### Films that contain cobalt: calculated maximum atomic spin moment and density of states near the Fermi level

In this example we computed the maximum atomic spin moment and density of states near the Fermi level of 12 films that contain cobalt. Every calculation used LDA and was run in FLEUR. The structures used here came from an earlier relaxation with PBEsol.

| crystal | crystal structure | film | max. spin moment of an atom (μB) | DOS within 0.2 eV of the Fermi level (states/eV per atom) |
|---|---|---|---|---|
| CoPt2Mo(110) | – | 8 Å, Mo at the surface | 0.8 | 1.073 |
| AlCo2Ru(110) | – | 8 Å, Ru at the surface | 1.0 | 1.335 |
| CoNiRu(0001) | – | 12 Å, Ru at the surface | 1.1 | 1.447 |
| CoNiCu(100) | C2/m | 18.3 Å | 1.6 | 1.111 |
| Co5Pd2(110) | – | 9 Å, Pd at the surface | 1.7 | 1.172 |
| CoNi(110) | P4/mmm | 10.3 Å | 1.8 | 1.313 |
| CoPt(110) | – | 8 Å, Co at the surface | 1.9 | 1.537 |
| CoPd(100) | – | 8 Å, Pd at the surface | 2.0 | 1.148 |
| FeCo2(001) | I4/mmm | 5.3 Å | 2.3 | 1.479 |
| Fe2Co5(110) | – | 9 Å, Fe at the surface | 2.8 | 1.205 |
| Fe3Co2(001) | I4/mmm | 14.1 Å | 2.8 | 1.045 |
| MnCo(110) | CsCl type | 9.9 Å | 2.9 | 1.304 |

Sorting the crystals by density of states near the Fermi level did not put the maximum atomic spin moment in any clear order.